Crystals that contain silver and their formation energy and density

Below you'll find 8 crystals that contain silver with their formation energy and density. These are calculated values. The method was PET-MAD-S 1.6, run in UPET. The mean atomic mass was not calculated. It is read off from the formula of each crystal.

\begin{tabular}{lrrrr}
\hline
crystal & structure & formation energy (eV/atom) & mean atomic mass (u) & density (g/cm³) \\
\hline
AgAu2 & P-3m1 & -0.034 & 167.27 & 15.72 \\
Ag3Au & Cu3Au type & -0.045 & 130.15 & 12.29 \\
InAg & Pm & -0.013 & 111.34 & 8.89 \\
Ag3Pd & Cu3Au type & -0.058 & 107.51 & 10.67 \\
InAgSe2 & I4\_1/amd & -0.443 & 95.16 & 6.98 \\
NaAgBr2 & R-3m & -1.225 & 72.67 & 4.78 \\
CsKInAgCl6 & P4\_2/mmc & -1.647 & 60.74 & 3.54 \\
NaAgGeS3 & P2\_1 & -0.652 & 49.95 & 3.49 \\
\hline
\end{tabular}

Crystals with a higher formation energy mostly have a higher mean atomic mass as well. It is a tendency, not a strict rule. Against this, InAg has a higher formation energy than AgAu2 (−0.013 eV/atom against −0.034 eV/atom). Its mean atomic mass, 111.34 u, is lower than that of AgAu2, 167.27 u.